**Crystals of four elements, computed formation energy, Debye temperature and estimated Vickers hardness**

The table lists formation energy, Debye temperature and estimated Vickers hardness for 12 crystals of four elements, calculated with PBEsol in VASP.

```
crystal                formation energy (eV/atom)  elastic Debye temperature (K)  estimated Vickers hardness (GPa)
GaBAsP (Pmm2)                               -0.09                         515.43                              11.2
Al2InAsN2 (I-4m2)                           -0.42                         422.91                               7.3
Ga4SbAsP2 (Pmm2)                            -0.26                         346.66                               6.6
Al2GaIn2P5 (Cm)                             -0.38                         386.14                               6.2
Al3SbAsP (C222_1)                           -0.33                         367.50                               5.5
GaInAsP (Pm)                                -0.25                         308.46                               5.5
GaIn2AsP2 (Imm2)                            -0.25                         306.51                               5.4
AlGaSbAs (I2_12_12_1)                       -0.23                         303.52                               5.2
Ga3InSb3As (P3m1)                           -0.10                         238.03                               4.0
AlGa2InSb4 (Amm2)                           -0.09                         238.44                               4.0
Al3GaIn2Sb6 (P3m1)                          -0.07                         236.28                               3.8
AlGaIn2Sb4 (I-42m)                          -0.08                         222.88                               3.6
```

A higher estimated Vickers hardness generally goes with a higher Debye temperature, though not in every case. An exception: Ga4SbAsP2 has a higher estimated Vickers hardness than Al2GaIn2P5 (6.6 GPa, 6.2 GPa), while its Debye temperature of 346.66 K is lower than the 386.14 K of Al2GaIn2P5.